### Data set of crystals that contain nitrogen: density, minimum optical phonon frequency, maximum zone-centre phonon frequency without LO shift and mean nearest-neighbour distance

Each row of the table is one of 8 crystals that contain nitrogen, and the columns give its density, minimum optical phonon frequency, maximum zone-centre phonon frequency without LO shift and mean nearest-neighbour distance. The numbers were calculated in VASP 6.6.1 with r2SCAN.

| crystal | density (g/cm³) | min. optical phonon at Γ (cm⁻¹) | max. phonon at Γ, no LO shift (cm⁻¹) | mean nearest-neighbour distance (Å) |
|---|---|---|---|---|
| CaN2 (I4/mmm) | 2.96 | 282 | 1586.7 | 1.621 |
| Al2PN (R3m) | 2.74 | 160 | 662.8 | 2.025 |
| GaIn3N4 (P-43m) | 6.73 | 117 | 611.4 | 2.048 |
| AlIn2AsN2 (P3m1) | 5.64 | 31 | 629.1 | 2.123 |
| Sc3AlN4 (Cmmm) | 4.22 | 182 | 710.3 | 2.178 |
| Sc2GaInN4 (C2/m) | 6.08 | 109 | 641.0 | 2.206 |
| Hf2CN (P4/mmm) | 13.31 | 157 | 552.8 | 2.285 |
| La3InN (Pm-3m) | 6.69 | 82 | 292.4 | 2.781 |

Of the crystals listed, Hf2CN has the highest density (13.31 g/cm³) and Al2PN the lowest (2.74 g/cm³). The maximum zone-centre phonon frequency without LO shift and the density mostly move in opposite directions: a higher maximum zone-centre phonon frequency without LO shift usually comes with a lower density. Compare CaN2 with Al2PN. Although CaN2 has the higher maximum zone-centre phonon frequency without LO shift (1586.7 cm⁻¹, against 662.8 cm⁻¹), its density of 2.96 g/cm³ is higher than the 2.74 g/cm³ of Al2PN.